# Bulk modulus and minimum optical phonon frequency across crystals that contain gallium

This brief covers 16 crystals that contain gallium. For each, it gives bulk modulus and minimum optical phonon frequency. The values come from MACE-MPA-0 calculations run in MACE.

```
crystal                     bulk modulus (GPa)  min. optical phonon at Γ (cm⁻¹)
CsGaCl3 (cubic perovskite)                  32                              −94
GaIn2Tl2Sb5 (Imm2)                          41                               29
Ga3In2Sb5 (Imm2)                            45                               40
LiGaS2 (I-42d)                              46                              115
AlGaIn3As5 (R3m)                            55                               32
Ga2AsP (P-4m2)                              76                               89
GaInS3 (P6_3/mmc)                           79                             −106
Sc2GaAuGe2 (Pmm2)                           89                               42
ScVGa2 (Pmmm)                               91                               93
Al2GaCu2 (P3m1)                             97                               92
AlGaIn5N7 (R3m)                            124                               42
DyGaO3 (R3c)                               128                              117
YAl2GaN4 (Pm)                              150                              106
Mn3Ga2Fe3C2 (P-4m2)                        152                               98
GaNi5P (P4/mmm)                            178                              126
AlGaW6 (Pm-3)                              289                              101
```

The highest minimum optical phonon frequency belongs to GaNi5P, at 126 cm⁻¹. The lowest belongs to GaInS3, at −106 cm⁻¹. The minimum optical phonon frequency and the bulk modulus tend to rise together. Crystals with a higher minimum optical phonon frequency mostly have a higher bulk modulus. Not every pair fits. For LiGaS2, the minimum optical phonon frequency is 115 cm⁻¹, higher than the 42 cm⁻¹ of AlGaIn5N7. Its bulk modulus of 46 GPa is lower than the 124 GPa of AlGaIn5N7. A mean minimum optical phonon frequency of 7 cm⁻¹ holds for the 5 crystals that contain indium. The remaining ones average 80 cm⁻¹. Negative entries in the table mark imaginary phonon frequencies. Such a frequency shows that the structure is not stable in this form.